This table holds calculated change in volume per atom and maximum gap near the Fermi level for 9 indium-doped crystals that contain oxygen. The method is PBEsol, the program Quantum ESPRESSO 7.5.

```
crystal     crystal structure                      defect  change in volume (%)  max. gap near the Fermi level (eV)
Zn2GeSnO6                  R3  In-doped, cell of 40 atoms                  2.81                               1.160
MgCuO2                 P2_1/m  In-doped, cell of 32 atoms                  0.60                               0.572
GeO2                 P4_2/mnm  In-doped, cell of 24 atoms                  5.07                               1.440
ZnSnO3                    R3c  In-doped, cell of 40 atoms                  2.43                               1.003
MgZn7O8                  P3m1  In-doped, cell of 48 atoms                  1.71                               0.436
ScAlO3                    R3c  In-doped, cell of 40 atoms                  3.76                               4.677
Al3GaO6                    R3  In-doped, cell of 40 atoms                  1.84                               4.408
MgZn2O3                  P3m1  In-doped, cell of 36 atoms                  2.37                               0.718
ZrTi2Pb3O9                 Pm  In-doped, cell of 30 atoms                  3.76                               2.348
```

Crystals with a larger change in volume per atom mostly have a larger maximum gap near the Fermi level as well. Exceptions exist. For In-doped Zn2GeSnO6, the change in volume per atom is 2.81 % and the maximum gap near the Fermi level 1.160 eV, for In-doped Al3GaO6 they are 1.84 % and 4.408 eV, so the change in volume per atom of In-doped Zn2GeSnO6 is larger while its maximum gap near the Fermi level is smaller. Of all entries, In-doped GeO2 has the largest change in volume per atom (5.07 %) and In-doped MgCuO2 the smallest (0.60 %). The mean change in volume per atom is 1.56 % among the 3 crystals that contain magnesium and 3.28 % among the rest.